## Results for crystals of space group P6_3/mmc: density of states near the Fermi level, formation energy and volume per atom

For 10 crystals of space group P6_3/mmc, the density of states near the Fermi level, formation energy and volume per atom were calculated with GPAW at the r2SCAN level. The results are given in the table. The column for the mean atomic mass is given by the formula and does not depend on the calculations.

```
crystal  DOS within 0.2 eV of the Fermi level (states/eV per atom)  mean atomic mass (u)  formation energy (eV/atom)  volume per atom (Å³)
MgB                                                           0.22                    18                      0.2534                13.223
V2PC                                                          0.42                    36                     −0.7949                11.110
CaCuP                                                         0.10                    45                     −0.9925                18.457
Co2Si                                                         0.74                    49                     −0.2000                10.422
Zr2CS                                                         0.20                    57                     −1.6061                15.467
CoPdSi                                                        0.60                    64                     −0.2625                12.283
Pd2Si                                                         0.41                    80                     −0.4673                14.225
Cu2Sn3                                                        0.38                    97                      0.0656                20.667
PdSb                                                          0.64                   114                     −0.1517                24.637
LiHg3                                                         0.29                   152                     −0.2069                21.553
```

- Where the mean atomic mass is higher, the volume per atom is mostly larger too.
- A departure from this tendency is seen for Co2Si and MgB. Although the mean atomic mass of Co2Si (49 u) is higher than that of MgB (18 u), its volume per atom is smaller, at 10.422 Å³ against 13.223 Å³.
- Among the crystals listed, the volume per atom is largest for PdSb, at 24.637 Å³, and smallest for Co2Si, at 10.422 Å³.